## Calculated density, Debye temperature and shear modulus across crystals of three elements

Below are 10 crystals of three elements. For each one the table gives the density, Debye temperature and shear modulus, as calculated with PET-OMat-S in UPET.

| crystal | structure | density (g/cm³) | elastic Debye temperature (K) | shear modulus (GPa) |
|---|---|---|---|---|
| Fe2Ni5Pt | Pmmm | 10.62 | 431 | 93 |
| FeNi2Pt | R-3m | 12.20 | 370 | 81 |
| NiCu2Ru | P4/mmm | 9.74 | 338 | 53 |
| NiIrGe2 | P2_1/m | 10.93 | 325 | 64 |
| CaMgGe | half-Heusler | 2.90 | 324 | 25 |
| GaNi2Sb | Pmn2_1 | 8.32 | 272 | 34 |
| Ta2PtW | P4/mmm | 18.12 | 270 | 78 |
| Pd3PtS4 | Fmmm | 6.93 | 233 | 24 |
| NaAgSe | Pnma | 5.28 | 210 | 17 |
| AgAu2Pt3 | C2 | 18.09 | 188 | 37 |

Of all entries, Fe2Ni5Pt has the highest Debye temperature at 431 K, and AgAu2Pt3 has the lowest Debye temperature at 188 K. In most cases, the crystals with a higher Debye temperature also show a higher shear modulus. Exceptions exist. Take NiCu2Ru: its Debye temperature, 338 K, is higher than that of Ta2PtW, 270 K. Yet its shear modulus, 53 GPa, is lower than that of Ta2PtW, 78 GPa.